Listed are 8 single layers that contain tellurium with their mean nearest-neighbour distance and maximum atomic spin moment, as calculated by PBEsol in SIESTA.

| crystal | mean nearest-neighbour distance (Å) | max. spin moment of an atom (μB) |
|---|---|---|
| CrTe2 | 2.6917 | 2.912 |
| FeTe | 2.5567 | 2.304 |
| Ta2V2TeSe7 | 2.5495 | 1.415 |
| Cr2GeSnTe6 | 2.6849 | 3.347 |
| Ta2NbVTeSe7 | 2.5757 | 1.549 |
| MnTe | 2.5671 | 1.649 |
| VAlTe2Se2 | 2.5656 | 1.016 |
| CrSnTe3 | 2.7639 | 3.353 |

A general tendency is seen: as the mean nearest-neighbour distance becomes larger, the maximum atomic spin moment mostly becomes larger too. The tendency does not hold for Ta2NbVTeSe7 compared with FeTe. With mean nearest-neighbour distance values of 2.5757 Å and 2.5567 Å, their maximum atomic spin moments are 1.549 μB and 2.304 μB, so the maximum atomic spin moment of Ta2NbVTeSe7 is smaller. The mean nearest-neighbour distance is largest for CrSnTe3, with 2.7639 Å, and smallest for Ta2V2TeSe7, with 2.5495 Å.